Listed here are 7 films that contain zinc together with their ionisation energy and band gap, which were computed with PBEsol using GPAW. The geometries were taken from an earlier relaxation with PBE.

```
crystal,crystal structure,film,ionisation energy (eV),band gap (eV)
ZnSe(10-10),wurtzite,14.0 Å,5.760,1.498
Zn3Se2S(11-20),P3m1,6.0 Å,5.860,2.082
ZnO(10-10),wurtzite,8.5 Å,5.905,0.983
ZnCdO2(11-20),P3m1,6.9 Å,5.922,0.901
Zn2Cd3S5(010),Cm,8.1 Å,6.106,1.842
ZnBeO2(110),I-42d,7.6 Å,6.331,2.548
InGaZnO4(11-20),R3m,6.7 Å,6.474,1.464
```

At one end of the range stands ZnBeO2(110), whose band gap of 2.548 eV is the largest in the table, and at the other end ZnCdO2(11-20), with 0.901 eV. No evident connection between the ionisation energy and the band gap emerges from these data.